Mean nearest-neighbour distance and formation energy for a set of crystals that contain arsenic

Calculations with rVV10 in Quantum ESPRESSO 7.5 provide the mean nearest-neighbour distance and formation energy of the 9 crystals that contain arsenic shown in the table below. Unlike the other quantities, the mean atomic mass is not calculated but derived from the chemical formula.

\begin{tabular}{lrrrr}
\hline
crystal & structure & mean nearest-neighbour distance (Å) & formation energy (eV/atom) & mean atomic mass (u) \\
\hline
Bi3As & Cm & 2.9268 & 0.065 & 175 \\
Sb3As & Cm & 2.7715 & 0.053 & 110 \\
MgHfAs2 & I-42d & 2.6284 & -0.494 & 88 \\
NbAs & I4\_1md & 2.6574 & -0.560 & 84 \\
MoAsBr & P-6m2 & 2.6615 & -0.035 & 84 \\
MgSiAs2 & I-42d & 2.4648 & -0.303 & 51 \\
BAs & Fmm2 & 1.9675 & 0.406 & 43 \\
Al2B2AsN3 & P-6m2 & 1.9162 & 1.257 & 24 \\
SnAs2H22C16Br6F2 & P-1 & 1.3984 & -0.299 & 20 \\
\hline
\end{tabular}

Within this set, the largest mean nearest-neighbour distance belongs to Bi3As (2.9268 Å), while the smallest mean nearest-neighbour distance is found for SnAs2H22C16Br6F2 (1.3984 Å). The table shows a broad tendency for the mean atomic mass to follow the mean nearest-neighbour distance: where the mean nearest-neighbour distance is larger, the mean atomic mass is usually higher too. MoAsBr departs from this tendency. Its mean nearest-neighbour distance is larger than that of MgHfAs2 (2.6615 Å against 2.6284 Å), yet its mean atomic mass is lower (84 u against 88 u).